Calculated values of effective electron mass, electron affinity and ionisation energy for single layers

Calculations with LDA in GPAW yield the effective electron mass, electron affinity and ionisation energy for 10 single layers. These values make up the table. Before these calculations, the structures were relaxed with rev-vdW-DF2.

```
crystal	electron mass (mₑ)	electron affinity (eV)	ionisation energy (eV)
Ge4TeSeS2	0.212	3.6	4.75
GeS	0.257	3.7	5.20
GeSe	0.321	3.7	4.79
PbI2	0.265	3.8	6.30
MoTe2	0.578	4.0	5.14
GeSnSeS	0.519	4.1	5.04
BAs	0.158	4.3	5.05
Sn2SbS2I3	0.311	4.4	5.45
MoS2	0.465	4.4	6.18
BiIO	0.175	5.1	6.50
```

No clear trend links the effective electron mass to the ionisation energy here.